We have now completed PBEsol calculations in VASP for 10 crystals with the Heusler structure, and the table below gives the resulting lattice parameter a and degree of spin polarisation near the Fermi level for each of them.

| crystal | a (Å) | degree of spin polarisation (%) |
|---|---|---|
| LuMnRh2 | 6.30 | 44 |
| NiRh2Sn | 6.11 | 69 |
| TiMnRh2 | 6.06 | 18 |
| CoCu2Sn | 5.97 | 41 |
| MnRh2Si | 5.91 | 4 |
| MnAlCu2 | 5.85 | 1 |
| Mn2AlW | 5.84 | 67 |
| GaNi2Ru | 5.78 | 42 |
| VMn2Si | 5.60 | 34 |
| FeCoNi2 | 5.56 | 82 |

As far as this table shows, the degree of spin polarisation near the Fermi level and the lattice parameter a vary independently of each other. Taking the mean degree of spin polarisation near the Fermi level separately, we obtain 64 % for the 3 crystals that contain nickel and 30 % for all others.